Hafnium-doped crystals and their density of states near the Fermi level and substitution energy

The table below lists the density of states near the Fermi level and substitution energy of 7 hafnium-doped crystals. All values were calculated with PBE in VASP.

| crystal | crystal structure | defect | DOS within 0.4 eV of the Fermi level (states/eV per atom) | substitution energy (eV) |
|---|---|---|---|---|
| Ba3N | P6_3/mcm | Hf-doped, cell of 24 atoms | 0.967 | 0.01 |
| Ta5NbC6 | P2/m | Hf-doped, cell of 24 atoms | 0.315 | −0.91 |
| Ti2Si3Ge | C2 | Hf-doped, cell of 36 atoms | 0.361 | 0.25 |
| Ti2CN | R-3m | Hf-doped, cell of 28 atoms | 0.319 | 0.12 |
| ZrCuSiAs | P4/nmm | Hf-doped, cell of 32 atoms | 0.197 | 0.33 |
| TiAl6W | P4/mmm | Hf-doped, cell of 32 atoms | 0.359 | 0.22 |
| CaPt2 | cubic Laves | Hf-doped, cell of 24 atoms | 0.628 | 1.00 |

There is no discernible relation between the density of states near the Fermi level and the substitution energy in these data. The substitution energy ranges from −0.91 eV for Hf-doped Ta5NbC6 to 1.00 eV for Hf-doped CaPt2. With densities of states near the Fermi level of 0.315 states/eV per atom and 0.319 states/eV per atom, Hf-doped Ta5NbC6 and Hf-doped Ti2CN are close in density of states near the Fermi level. In substitution energy they are far apart, at −0.91 eV and 0.12 eV. The defects carry no charge. Their energies are for exchange of atoms with the pure elements.